Here are lattice parameter c and volume per atom for 8 crystals with the rutile structure. All values come from PET-OMAD-S calculations run in UPET.

```
crystal	c (Å)	volume per atom (Å³)
PtO2	3.1966	10.81
PdF2	3.4442	13.41
SiS2	3.3119	17.17
Cs2O	4.2349	34.05
MgCl2	3.7104	21.57
RuPb2	3.3216	25.60
Na2O	3.6150	16.60
GeTe2	4.0525	29.84
```

Of all crystals in the table, Cs2O has the largest volume per atom (34.05 Å³) and PtO2 the smallest volume per atom (10.81 Å³). There is a general tendency for a larger lattice parameter c to come with a larger volume per atom. Compare PdF2 with SiS2: lattice parameter c is 3.4442 Å and 3.3119 Å, volume per atom is 13.41 Å³ and 17.17 Å³. So PdF2 has the larger lattice parameter c but the smaller volume per atom. Likewise for Na2O and RuPb2: with 3.6150 Å against 3.3216 Å, Na2O has the larger lattice parameter c, yet Na2O is the one whose volume per atom is smaller (16.60 Å³ vs. 25.60 Å³).